# Films that contain oxygen and their surface energy and mean nearest-neighbour distance

Calculated values of surface energy and mean nearest-neighbour distance are reported here for 7 films that contain oxygen. They were obtained with MACE 0.3.16 at the MACE-MPA-0 level.

| crystal | crystal structure | film | surface energy (J/m²) | mean nearest-neighbour distance (Å) |
|---|---|---|---|---|
| Al2O3(11-20) | R-3 | 9.6 Å | 1.59 | 1.825 |
| MgZn2Cd3O6(10-10) | P31m | 10.1 Å | 0.58 | 2.018 |
| EuGdO2(11-20) | R3m | 5.7 Å | 0.64 | 2.222 |
| MgSiO3(001) | C2/m | 11.1 Å | 1.38 | 1.707 |
| HfO2(100) | I4_1/amd | 6.0 Å | 1.02 | 1.998 |
| TiSnO4(100) | Pmn2_1 | 4.6 Å | 1.67 | 1.874 |
| MgTa2O6(100) | P4_2/mnm | 4.8 Å | 0.96 | 1.898 |

The values of mean nearest-neighbour distance span the interval between 1.707 Å, for MgSiO3(001), and 2.222 Å, for EuGdO2(11-20). Crystals with a larger mean nearest-neighbour distance generally have a lower surface energy, although the trend is not without exceptions. TiSnO4(100) and MgSiO3(001) provide a counterexample. The mean nearest-neighbour distance of TiSnO4(100) is larger (1.874 Å against 1.707 Å), but the surface energy of TiSnO4(100) is higher (1.67 J/m² against 1.38 J/m²). With a mean nearest-neighbour distance of 2.018 Å for MgZn2Cd3O6(10-10) and 1.998 Å for HfO2(100), the two crystals are almost equal in this respect, but the surface energy is 0.58 J/m² for MgZn2Cd3O6(10-10) and 1.02 J/m² for HfO2(100).